**Distance to the site's neighbours, change in volume per atom and gap between filled and empty levels of point defects in crystals that contain nitrogen**

The table lists the distance to the site's neighbours, change in volume per atom and gap between filled and empty levels of 7 point defects in crystals that contain nitrogen, calculated with SG4 in VASP.

```json
[
  {"crystal": "BN", "crystal structure": "wurtzite", "defect": "As-doped, cell of 72 atoms", "mean distance to neighbours (Å)": 1.83, "change in volume (%)": 3.18, "gap between filled and empty levels (eV)": 3.7},
  {"crystal": "Y2CN2O2", "crystal structure": "P6_3/mmc", "defect": "Si-doped, cell of 42 atoms", "mean distance to neighbours (Å)": 1.58, "change in volume (%)": 1.75, "gap between filled and empty levels (eV)": 2.0},
  {"crystal": "Hf2CN4", "crystal structure": "P-3m1", "defect": "Sn-doped, cell of 28 atoms", "mean distance to neighbours (Å)": 2.09, "change in volume (%)": 0.83, "gap between filled and empty levels (eV)": 1.6},
  {"crystal": "InN", "crystal structure": "wurtzite", "defect": "Bi-doped, cell of 36 atoms", "mean distance to neighbours (Å)": 2.30, "change in volume (%)": 1.51, "gap between filled and empty levels (eV)": 0.2},
  {"crystal": "LuYN2", "crystal structure": "P-3m1", "defect": "5.56% S", "mean distance to neighbours (Å)": 2.59, "change in volume (%)": 2.13, "gap between filled and empty levels (eV)": 0.0},
  {"crystal": "AlN", "crystal structure": "wurtzite", "defect": "Br-doped, cell of 72 atoms", "mean distance to neighbours (Å)": 2.45, "change in volume (%)": 2.79, "gap between filled and empty levels (eV)": 0.0},
  {"crystal": "AlGa7N8", "crystal structure": "P3m1", "defect": "4.17% C", "mean distance to neighbours (Å)": 1.95, "change in volume (%)": 0.43, "gap between filled and empty levels (eV)": 0.0}
]
```

Crystals with a larger gap between filled and empty levels tend to have a smaller distance to the site's neighbours. Compared with AlGa7N8 with 4.17% C, Bi-doped InN goes against the tendency. Its gap between filled and empty levels is larger (0.2 eV against 0.0 eV), but its distance to the site's neighbours is larger (2.30 Å against 1.95 Å).